## Band gap and formation energy for a set of crystals of space group Pmn2_1 that contain oxygen

Given below are band gap and formation energy of 8 crystals of space group Pmn2_1 that contain oxygen, as calculated with PBEsol using Quantum ESPRESSO.

```
crystal,band gap (eV),formation energy (eV/atom)
TiSiO4,1.7,-2.93
TiGeO4,1.6,-2.45
HfVO4,0.0,-2.94
TaVO5,1.7,-2.60
CuAgSb2O4,0.2,-0.76
TaBiO4,2.3,-2.10
TiSnO4,1.8,-2.42
WSnO5,0.8,-1.83
```

In this table, the formation energy does not follow the band gap in any clear way. The band gap goes up at some steps and down at others as one element moves down its group: TiSiO4 1.7 eV, TiGeO4 1.6 eV, TiSnO4 1.8 eV.